# Minimum direct gap and effective electron mass of crystals that contain oxygen

The table lists minimum direct gap and effective electron mass for 10 crystals that contain oxygen, calculated with PBEsol in PySCF. Before these calculations, each structure was relaxed with PBE.

```
crystal                   minimum direct gap (eV)  electron mass (mₑ)
ZrHfGe2O8 (Cmm2)                            2.150               0.431
ScTaPb2O6 (Pmm2)                            2.620               0.327
HfSi2SnO8 (I-4m2)                           2.415               0.398
RbTaO3 (P4mm)                               2.817               0.415
ZrHfSn2O8 (Cmm2)                            2.315               0.408
CsNbO3 (R3m)                                3.659               1.515
SrSn2PbO6 (P4/mmm)                          1.564               0.191
Sr2TiPbO6 (P4/mmm)                          0.776               0.168
HfTiPb2O6 (R3m)                             2.678               1.278
YAlO3 (cubic perovskite)                    3.367               0.440
```

The largest effective electron mass belongs to CsNbO3, at 1.515 mₑ. The smallest effective electron mass belongs to Sr2TiPbO6, at 0.168 mₑ. On the whole, the effective electron mass is larger where the minimum direct gap is larger. Compared with ZrHfGe2O8, ScTaPb2O6 has the larger minimum direct gap (2.620 eV against 2.150 eV), yet its effective electron mass of 0.327 mₑ is smaller than the 0.431 mₑ of ZrHfGe2O8. Whether all of these crystals can be made does not follow from the calculations. Some are known only on paper.